**Results for crystals that contain cadmium: volume per atom and density**

The following 9 crystals that contain cadmium were calculated with PBEsol in VASP 6.6.1, and the table gives their volume per atom and density. Mean atomic masses in the table are derived from the formulae, not from the calculations. These calculations do not establish whether all of these crystals can be made. Some exist only on paper.

```
crystal	structure	mean atomic mass (u)	volume per atom (Å³)	density (g/cm³)
HgCdTe2	P6_3mc	142.1	34.45	6.85
CdSn2PbTe3Se	Pmmm	127.4	29.38	7.20
Zn2CdTe2Se	Cm	96.2	27.91	5.72
Cd5HgSeS5	Cm	83.5	25.48	5.44
InCdPtPb	F-43m	157.4	21.46	12.18
MgZn2Cd3O6	P3m1	49.0	13.99	5.82
Mg5CdO6	R3	27.5	12.52	3.65
Mg7CdO8	P3m1	25.7	12.39	3.44
CaMg3CdO5	Imm2	30.5	11.11	4.56
```

HgCdTe2 has the largest volume per atom in this set (34.45 Å³). The smallest value is that of CaMg3CdO5 (11.11 Å³). There is a tendency for the volume per atom to be larger in crystals whose mean atomic mass is higher, with some exceptions. The tendency does not hold for InCdPtPb compared with CdSn2PbTe3Se. With a higher mean atomic mass (157.4 u, against 127.4 u for CdSn2PbTe3Se), InCdPtPb has a smaller volume per atom, 21.46 Å³ against 29.38 Å³. Averaged over the 4 crystals that contain oxygen, the volume per atom is 12.50 Å³, against 27.74 Å³ for the remaining crystals.